Calculations with PET-OMat-S in UPET gave the elastic constant C11, formation energy and transverse speed of sound for 7 crystals of space group P2_13, which are tabulated below.

```json
[
  {"crystal": "FeSi", "C11 (GPa)": 380.0, "formation energy (eV/atom)": -0.515, "transverse speed of sound (km/s)": 4.7},
  {"crystal": "CoSi", "C11 (GPa)": 361.7, "formation energy (eV/atom)": -0.613, "transverse speed of sound (km/s)": 4.2},
  {"crystal": "RuSi", "C11 (GPa)": 260.1, "formation energy (eV/atom)": -0.620, "transverse speed of sound (km/s)": 3.3},
  {"crystal": "NiSi", "C11 (GPa)": 217.9, "formation energy (eV/atom)": -0.398, "transverse speed of sound (km/s)": 2.5},
  {"crystal": "AlPt", "C11 (GPa)": 286.7, "formation energy (eV/atom)": -1.051, "transverse speed of sound (km/s)": 2.4},
  {"crystal": "AuSnSb", "C11 (GPa)": 95.6, "formation energy (eV/atom)": -0.131, "transverse speed of sound (km/s)": 1.3},
  {"crystal": "BaPtBi", "C11 (GPa)": 60.2, "formation energy (eV/atom)": -0.710, "transverse speed of sound (km/s)": 1.1}
]
```

No clear relation between the formation energy and the transverse speed of sound was found in this table. Of the crystals listed, AuSnSb had the highest formation energy (-0.131 eV/atom) and AlPt the lowest (-1.051 eV/atom).